**Calculated electron affinity and ionisation energy of films that contain antimony**

Below are 12 films that contain antimony with their electron affinity and ionisation energy. The values come from calculations with LAK, run in VASP. The geometries used here were relaxed with another method, PBE.

| crystal | crystal structure | film | electron affinity (eV) | ionisation energy (eV) |
|---|---|---|---|---|
| BiSb(11-20) | R3m | 9.0 Å | 4.190 | 4.41 |
| CoSbS(001) | P2_13 | 5.8 Å | 4.389 | 4.44 |
| Ru2Sb2TeS(100) | P2_1 | 11.9 Å | 4.633 | 4.72 |
| In5Sb3As2(100) | I-4m2 | 6.9 Å | 4.269 | 4.79 |
| In3Sb2As(100) | I-4m2 | 9.2 Å | 3.906 | 4.81 |
| GaIn4Sb3As2(11-20) | R3m | 9.0 Å | 3.918 | 4.90 |
| Al2GaSb3(11-20) | P3m1 | 8.8 Å | 3.852 | 4.93 |
| ZnSb(100) | Pbca | 9.4 Å | 3.831 | 4.95 |
| Ga2SbAs(11-20) | P3m1 | 10.6 Å | 3.879 | 4.96 |
| Al2GaSb2As(11-20) | P3m1 | 8.6 Å | 3.868 | 5.08 |
| B2SbAs(11-20) | P3m1 | 7.1 Å | 4.129 | 5.15 |
| AlSb(110) | zinc blende | 4.4 Å | 3.577 | 5.31 |

The electron affinity and the ionisation energy tend to move in opposite directions. A larger electron affinity mostly goes with a lower ionisation energy. B2SbAs(11-20) is an exception. Its electron affinity is larger than that of Al2GaSb3(11-20) (4.129 eV against 3.852 eV). But its ionisation energy is higher: 5.15 eV against 4.93 eV. Ru2Sb2TeS(100) and BiSb(11-20) are another exception. Ru2Sb2TeS(100) has the larger electron affinity (4.633 eV against 4.190 eV), but its ionisation energy is higher: 4.72 eV against 4.41 eV. The mean ionisation energy is 5.11 eV for the crystals that contain aluminium. There are 3 of them. The mean for all other crystals is 4.79 eV. The ionisation energy ranges from 4.41 eV for BiSb(11-20) to 5.31 eV for AlSb(110).